## Calculated maximum atomic spin moment, density and formation energy of crystals that contain tellurium

For this numerical experiment the maximum atomic spin moment, density and formation energy of 8 crystals that contain tellurium were calculated with PBEsol, using the unnamed plane-wave code, and the results are collected in the following table.

| crystal | structure | max. spin moment of an atom (μB) | density (g/cm³) | formation energy (eV/atom) |
|---|---|---|---|---|
| In2Co3Te2 | R-3m | 0.71 | 8.63 | 0.03 |
| MnCuAgSiTe4 | I-4 | 4.20 | 5.73 | -0.01 |
| FeCoTe2 | Imm2 | 1.61 | 8.98 | -0.05 |
| MnPb3Te2Se2 | Pm | 4.15 | 7.52 | -0.30 |
| Co3TeO6 | R3 | 2.48 | 6.35 | -0.80 |
| CuPb2TeO6 | I4/m | 0.59 | 9.04 | -0.99 |
| Fe4TeSeO12 | Cmmm | 1.13 | 6.03 | -1.12 |
| Nd2TeS2 | P-3m1 | 3.04 | 5.88 | -1.88 |

On the whole, the maximum atomic spin moment is smaller where the density is higher, even if not every pair of crystals follows this pattern. Not all crystals follow the trend, as MnPb3Te2Se2 and Fe4TeSeO12 show. The density is higher for MnPb3Te2Se2 (7.52 g/cm³ versus 6.03 g/cm³), but the maximum atomic spin moment of MnPb3Te2Se2, 4.15 μB, is larger than that of Fe4TeSeO12, 1.13 μB. Of all the crystals listed, MnCuAgSiTe4 shows the largest maximum atomic spin moment (4.20 μB) and CuPb2TeO6 the smallest (0.59 μB).